**Crystals that contain oxygen: elastic constant C13, density of states at the Fermi level, elastic constant C11 and elastic constant C33**

This table gives calculated values of elastic constant C13, density of states at the Fermi level, elastic constant C11 and elastic constant C33 for 8 crystals that contain oxygen. The calculations were done with PBE in the unnamed plane-wave code.

| crystal | structure | C13 (GPa) | DOS at the Fermi level (states/eV per atom) | C11 (GPa) | C33 (GPa) |
|---|---|---|---|---|---|
| ReWO6 | P4/mmm | 46.84 | 0.161 | 621.6 | 617 |
| WMoO6 | P4/mmm | 44.84 | 0.047 | 577.6 | 575 |
| MoO2 | P4_2/mnm | 176.40 | 0.235 | 276.3 | 455 |
| VO2 | rutile | 146.06 | 0.488 | 301.7 | 443 |
| WSO6 | P4/mmm | 6.29 | 0.633 | 466.9 | 431 |
| Sr2ZrRuO6 | P4/mmm | 84.99 | 0.264 | 309.3 | 315 |
| Sr2ZrVO6 | P4/mmm | 88.90 | 0.261 | 290.7 | 304 |
| Ba2TiPbO6 | P4/mmm | 68.06 | 0.023 | 230.6 | 223 |

The highest density of states at the Fermi level in this table is that of WSO6, 0.633 states/eV per atom, while the lowest is that of Ba2TiPbO6, 0.023 states/eV per atom. There is no clear link between the elastic constant C11 and the density of states at the Fermi level among these crystals.